# Density and mean nearest-neighbour distance across crystals of three elements

The table below covers 14 crystals of three elements. The density and mean nearest-neighbour distance in it were calculated with r2SCAN, using VASP 6.6.1. The mean atomic mass column is just worked out from the formula of each crystal.

<table>
<tr><th>crystal</th><th>structure</th><th>density (g/cm³)</th><th>mean atomic mass (u)</th><th>mean nearest-neighbour distance (Å)</th></tr>
<tr><td>Na2IBr</td><td>P4/mmm</td><td>3.506</td><td>63</td><td>3.09</td></tr>
<tr><td>K5CuS3</td><td>P-62m</td><td>2.067</td><td>39</td><td>2.77</td></tr>
<tr><td>Al2CuAg</td><td>P-6m2</td><td>6.256</td><td>56</td><td>2.63</td></tr>
<tr><td>Hf3Ti5Si8</td><td>Pmm2</td><td>6.548</td><td>62</td><td>2.61</td></tr>
<tr><td>Ni4SiGe</td><td>Pmmn</td><td>8.371</td><td>56</td><td>2.33</td></tr>
<tr><td>Ni7Si2Ge2</td><td>P3m1</td><td>7.890</td><td>56</td><td>2.31</td></tr>
<tr><td>AlCuS2</td><td>P1</td><td>3.491</td><td>39</td><td>2.23</td></tr>
<tr><td>Mg3NiO4</td><td>Pm-3m</td><td>4.443</td><td>24</td><td>2.09</td></tr>
<tr><td>Al2PN</td><td>Ima2</td><td>2.749</td><td>25</td><td>2.03</td></tr>
<tr><td>NaNbO3</td><td>P4mm</td><td>4.372</td><td>33</td><td>2.03</td></tr>
<tr><td>CaV2O6</td><td>Fm-3m</td><td>3.887</td><td>26</td><td>1.94</td></tr>
<tr><td>AlGa5N6</td><td>P31m</td><td>5.651</td><td>38</td><td>1.92</td></tr>
<tr><td>Si5SnC6</td><td>Pm</td><td>4.096</td><td>28</td><td>1.90</td></tr>
<tr><td>CdB2H8</td><td>P4_2nm</td><td>2.266</td><td>13</td><td>1.30</td></tr>
</table>

The mean nearest-neighbour distance spans from 1.30 Å for CdB2H8 up to 3.09 Å for Na2IBr. So mean nearest-neighbour distance and mean atomic mass tend to rise together, and a larger mean nearest-neighbour distance generally means a higher mean atomic mass. Not every crystal fits, though. Mg3NiO4 has a mean nearest-neighbour distance of 2.09 Å against 1.92 Å for AlGa5N6, but its mean atomic mass, at 24 u, is lower than the 38 u of AlGa5N6.